## Crystals that contain aluminium: calculated band gaps

The table lists the band gaps of 10 crystals that contain aluminium, calculated with PBE in Quantum ESPRESSO 7.5. All structures used here were relaxed beforehand with PBEsol. Mean atomic masses are obtained from the formula and are not results of the calculations. Calculations with PBE usually underestimate band gaps relative to measurement.

```
crystal     structure  mean atomic mass (u)  band gap (eV)
Al2O3            C2/m                    20            4.7
Li2AlCuAs2        R3m                    42            0.0
Al6Cu2Ru       I4/mmm                    43            0.0
YAl3N4           C2/m                    28            1.4
AlNiCuPt         P4mm                    86            0.0
HfAl3          I4/mmm                    65            0.0
Ga3AlAs4           Pm                    67            0.8
YAl3Ga2N6        P3m1                    33            0.6
AlSb             Cmcm                    74            0.0
Sc3Al2N5         R-3m                    26            0.5
```

Crystals with a larger band gap tend to have a lower mean atomic mass. The trend does not hold for Ga3AlAs4 and Li2AlCuAs2. Although the band gap of Ga3AlAs4 is larger (0.8 eV compared with 0.0 eV), its mean atomic mass is higher, at 67 u against 42 u.